# Crystals of two elements: density and mean nearest-neighbour distance

Calculated density and mean nearest-neighbour distance for 14 crystals of two elements. Method PBE, program VASP 6.6.1. Mean atomic mass: taken from the formula, not computed.

```
crystal              density (g/cm³)  mean nearest-neighbour distance (Å)  mean atomic mass (u)
SrPb3 (Cu3Au type)               9.1                                3.575                177.30
TiAu4 (I4/m)                    16.0                                2.830                167.15
In2Sb3 (P-3m1)                   6.4                                3.094                118.98
Ga2Ir (P4/mmm)                  10.2                                2.597                110.56
Pd2Rh (C2/m)                    11.8                                2.709                105.25
Mg3Bi2 (Pn-3m)                   5.1                                2.964                 98.17
ZnTe (P6_222)                    6.0                                2.715                 96.49
Mg3W2 (Fmmm)                     8.2                                2.766                 88.12
MgAg2 (P6_3/mmc)                 6.7                                2.864                 80.02
ErAl2 (cubic Laves)              6.1                                2.939                 73.74
Ga6As (R-3m)                     4.8                                2.457                 70.47
TiGa (P4/mmm)                    6.2                                2.814                 58.80
Mg3Sn (Cu3Au type)               3.5                                3.174                 47.91
BeF2 (P6_222)                    2.1                                1.562                 15.67
```

Of all entries, TiAu4 has the highest density and BeF2 the lowest (16.0 g/cm³ and 2.1 g/cm³). In most rows a higher mean atomic mass goes with a higher density. Mg3Bi2 and MgAg2 go against the trend. Mean atomic mass: 98.17 u and 80.02 u. Density: 5.1 g/cm³ and 6.7 g/cm³, so the density of Mg3Bi2 is lower. Although the atoms of Mg3Bi2 are heavier than those of MgAg2, Mg3Bi2 is less dense, because each atom takes up more room (32.1 Å³ against 19.8 Å³).